The values of density and volume per atom below were calculated, not measured. They cover 9 crystals with the rock-salt structure and were obtained with PBE+SOC in the unnamed plane-wave code. The formula of each crystal fixes its mean atomic mass. The calculations play no part in it.

```
crystal  density (g/cm³)  volume per atom (Å³)  mean atomic mass (u)
PbTe                7.86                  35.4                167.40
TaN                15.02                  10.8                 97.48
AgBr                6.25                  24.9                 93.89
GdN                 9.20                  15.5                 85.63
KI                  3.00                  46.0                 83.00
RbBr                3.18                  43.2                 82.69
AgCl                5.39                  22.1                 71.66
NbC                 7.72                  11.3                 52.46
NiO                 6.46                   9.6                 37.35
```

Of all entries, KI has the largest volume per atom (46.0 Å³). NiO has the smallest (9.6 Å³). The density and the volume per atom tend to move in opposite directions. GdN and NiO go against the tendency. The density is higher for GdN, at 9.20 g/cm³ against 6.46 g/cm³. Its volume per atom is still larger, at 15.5 Å³ against 9.6 Å³. GdN is denser than NiO, although its volume per atom is larger. Its atoms are heavier on average, at 85.63 u against 37.35 u. Density is mean atomic mass over volume per atom, so the heavier atoms account for the difference. With a density of 7.86 g/cm³, PbTe nearly matches NbC at 7.72 g/cm³. The volume per atom is 35.4 Å³ for PbTe but 11.3 Å³ for NbC.